**Computed band gap and shear modulus for crystals that contain caesium**

Using VASP 6.6.1 at the PBEsol level, I obtained the band gap and shear modulus of 14 crystals that contain caesium, as listed below.

| crystal | structure | band gap (eV) | shear modulus (GPa) |
|---|---|---|---|
| CsCl | P6_3/mmc | 4.57 | 2.6 |
| Cs2SnF6 | Fm-3m | 5.68 | 5.8 |
| Cs2ReCl6 | Fm-3m | 0.92 | 6.5 |
| Cs2MnCl6 | Fm-3m | 1.44 | 6.6 |
| CsKMgSe2 | P-4m2 | 1.49 | 8.8 |
| Cs3RbBr4 | Im-3m | 4.18 | 9.6 |
| Cs2PdPt2S4 | C2/m | 1.17 | 9.9 |
| CsCdBr3 | cubic perovskite | 0.68 | 13.6 |
| Cs2ScAgF6 | Fm-3m | 3.50 | 13.7 |
| CsKY2Cd2N4 | I-42m | 0.22 | 16.8 |
| CsBi | P4/mmm | 0.00 | 19.9 |
| CsZnP | P-6m2 | 0.77 | 25.1 |
| CsBiO3 | cubic perovskite | 0.00 | 65.5 |
| CsLaTa2O6 | Fm-3m | 0.00 | 90.0 |

The band gap and the shear modulus tend to move in opposite directions: where the band gap is larger, the shear modulus is mostly lower. One counterexample is Cs2ScAgF6 compared with Cs2ReCl6. Its band gap is larger (3.50 eV versus 0.92 eV), while its shear modulus is higher (13.7 GPa versus 6.5 GPa).

The band gaps here come from PBEsol, which usually gives smaller values than measurement.